### Formation energy and mean nearest-neighbour distance of crystals of space group C2/m that contain oxygen

The table below lists the formation energy and mean nearest-neighbour distance of 10 crystals of space group C2/m that contain oxygen, which we calculate with LDA in CP2K 2026.2. The mean atomic mass needs no calculation, since the formula fixes it.

| crystal | formation energy (eV/atom) | mean atomic mass (u) | mean nearest-neighbour distance (Å) |
|---|---|---|---|
| MgP2O6 | −2.4076 | 20.2 | 1.580 |
| Al2O3 | −3.3455 | 20.4 | 1.774 |
| MgAs2O6 | −1.5579 | 30.0 | 1.725 |
| ScAlCu2O4 | −2.4384 | 32.9 | 1.862 |
| ScGaCu2O4 | −2.0492 | 38.2 | 1.873 |
| MgSb2O6 | −1.6109 | 40.4 | 1.943 |
| MgBi2O6 | −1.1291 | 59.8 | 2.027 |
| CaMg2Hg3O6 | −1.7721 | 65.5 | 2.016 |
| Bi4PIO4 | −0.8766 | 105.8 | 2.419 |
| Bi4AsIO4 | −0.9059 | 110.2 | 2.442 |

Crystals with a larger mean nearest-neighbour distance mostly have a higher mean atomic mass as well. The tendency does not hold for Al2O3 and MgAs2O6. With 1.774 Å against 1.725 Å, Al2O3 has the larger mean nearest-neighbour distance, yet its mean atomic mass (20.4 u) is lower than that of MgAs2O6 (30.0 u). Of all crystals in the table, Bi4AsIO4 has the largest mean nearest-neighbour distance (2.442 Å) and MgP2O6 the smallest (1.580 Å).

Calculations of this kind do not show whether all of these crystals can be made, and some of them exist only on paper.